## Crystals of space group Fm-3m: degree of spin polarisation near the Fermi level and elastic constant C11

The table lists the degree of spin polarisation near the Fermi level and elastic constant C11 of 7 crystals of space group Fm-3m, as calculated with PBE in VASP 6.6.1.

| crystal | degree of spin polarisation (%) | C11 (GPa) |
|---|---|---|
| Cs2MoCl6 | 100 | 11.85 |
| Mg7Ti | 41 | 55.20 |
| Ag3Mo | 60 | 115.94 |
| FeCu2H6 | 66 | 116.46 |
| GaFe3 | 45 | 154.16 |
| Fe3Ge | 20 | 192.11 |
| Mn3Al | 19 | 227.72 |

Mn3Al has the highest elastic constant C11 of the table, 227.72 GPa, and Cs2MoCl6 the lowest, 11.85 GPa. Crystals with a higher degree of spin polarisation near the Fermi level tend to have a lower elastic constant C11. FeCu2H6 does not follow this tendency. Compared with Mg7Ti, it has the higher degree of spin polarisation near the Fermi level (66 % against 41 %), but the higher elastic constant C11 (116.46 GPa against 55.20 GPa).